Ionisation energy, band gap and electron affinity of films with (110) faces

The table below lists the ionisation energy, band gap and electron affinity of 10 films with (110) faces, all calculated with PW91 in PySCF 2.15.1. Before these calculations, all structures were relaxed with PBEsol.

```
crystal        crystal structure                     film  ionisation energy (eV)  band gap (eV)  electron affinity (eV)
BaS(110)                       –  11 Å, Ba at the surface                    3.64            1.6                     2.0
AlP(110)             zinc blende                   17.4 Å                    5.78            1.2                     4.6
SnSe2(110)                 I-42d                    8.2 Å                    5.85            1.1                     4.7
BN(110)              zinc blende                    3.8 Å                    6.37            0.6                     5.8
SnS(110)               rock salt                   12.2 Å                    4.40            0.6                     3.8
Ba3Pb2S5(110)                  –  11 Å, Pb at the surface                    5.23            0.6                     4.6
AlAgS2(110)                I-42d                    6.0 Å                    6.19            1.9                     4.3
CdS(110)             zinc blende                   10.3 Å                    5.98            1.6                     4.3
AgCl(110)              rock salt                   21.2 Å                    5.49            0.9                     4.6
ZnSnAs2(110)               I-42d                    4.1 Å                    5.03            0.9                     4.1
```

Electron affinity runs from 2.0 eV for BaS(110) up to 5.8 eV for BN(110). Where the ionisation energy is higher, the electron affinity is mostly larger as well, though not in every case. It does not hold for AlAgS2(110) against AlP(110): ionisation energy 6.19 eV against 5.78 eV, but electron affinity 4.3 eV against 4.6 eV, so the electron affinity of AlAgS2(110) is smaller.